# Computed minimum direct gap and ionisation energy of films that contain nitrogen

For 11 films that contain nitrogen, the minimum direct gap and ionisation energy listed in the table are results of calculations carried out with VASP 6.6.1 at the PBE level. Structural relaxation preceded the calculations and was performed with PBEsol.

| crystal | crystal structure | film | minimum direct gap (eV) | ionisation energy (eV) |
|---|---|---|---|---|
| SiGeSnN4(010) | P2_1/m | 7.8 Å | 0.3 | 5.681 |
| Al2PN(11-20) | R3m | 5.2 Å | 0.8 | 5.192 |
| MgSiN2(110) | I-42d | 4.9 Å | 2.2 | 4.990 |
| AlBPN(010) | Cm | 6.1 Å | 1.3 | 4.945 |
| MgGeN2(11-20) | R-3m | 8.9 Å | 0.6 | 4.363 |
| ScGaN2(11-20) | R3m | 9.9 Å | 1.8 | 4.200 |
| Sc2AlGa3N6(10-10) | P31m | 14.8 Å | 2.0 | 4.185 |
| ScAlInN3(11-20) | P3m1 | 9.4 Å | 0.4 | 4.169 |
| ScAlGaN3(110) | I4mm | 4.3 Å | 1.3 | 4.071 |
| Sc3In2N5(110) | C2/m | 9.1 Å | 0.7 | 3.970 |
| Sc2InN3(001) | Immm | 19.2 Å | 0.5 | 3.671 |

No consistent connection between the ionisation energy and the minimum direct gap emerges from these data. The comparison of ScGaN2(11-20) and ScAlInN3(11-20) is instructive: their ionisation energies, 4.200 eV and 4.169 eV, nearly coincide, yet their minimum direct gaps of 1.8 eV and 0.4 eV are clearly apart.